**Films with (100) faces that contain oxygen and their calculated mean nearest-neighbour distance, surface energy, band gap and electron affinity**

For 11 films with (100) faces that contain oxygen, the table gives the mean nearest-neighbour distance, surface energy, band gap and electron affinity as obtained from r2SCAN calculations carried out with the unnamed plane-wave code.

| crystal | crystal structure | film | mean nearest-neighbour distance (Å) | surface energy (J/m²) | band gap (eV) | electron affinity (eV) |
|---|---|---|---|---|---|---|
| HfO2(100) | P4_2/nmc | 14.1 Å | 2.0317 | 1.284 | 4.4 | 1.637 |
| SiO2(100) | P4_32_12 | 5.0 Å | 1.6205 | 0.790 | 6.7 | 2.272 |
| ScPO4(100) | I-4 | 5.7 Å | 1.6070 | 0.398 | 5.4 | 2.661 |
| Sr2ZrTiO6(100) | I4/m | 8.4 Å | 2.0464 | 1.231 | 3.4 | 2.900 |
| Mg2SnO4(100) | Pbam | 13.0 Å | 1.9945 | 1.807 | 2.3 | 4.447 |
| TaVO5(100) | Pmn2_1 | 9.4 Å | 1.7530 | 0.729 | 1.9 | 4.903 |
| SnSiO4(100) | I-4 | 13.1 Å | 1.6797 | 0.820 | 3.2 | 5.162 |
| TiO2(100) | P4_2/mnm | 9.2 Å | 1.8446 | 0.909 | 2.8 | 5.179 |
| GeO2(100) | rutile | 17.7 Å | 1.8599 | 1.188 | 2.7 | 5.971 |
| HgSO4(100) | Pmn2_1 | 9.8 Å | 1.6104 | 0.390 | 1.8 | 6.013 |
| HfGeO4(100) | Cmmm | 9.9 Å | 1.8977 | 1.209 | 1.2 | 6.736 |

There is a general tendency in the table for the electron affinity to be smaller when the band gap is larger. An exception is found in SnSiO4(100) and Mg2SnO4(100), where the crystal with the larger band gap, SnSiO4(100) (3.2 eV against 2.3 eV), has the larger electron affinity, 5.162 eV against 4.447 eV. A further exception is found for TiO2(100) and TaVO5(100). The band gap of TiO2(100) is larger (2.8 eV against 1.9 eV), yet its electron affinity is larger (5.179 eV against 4.903 eV).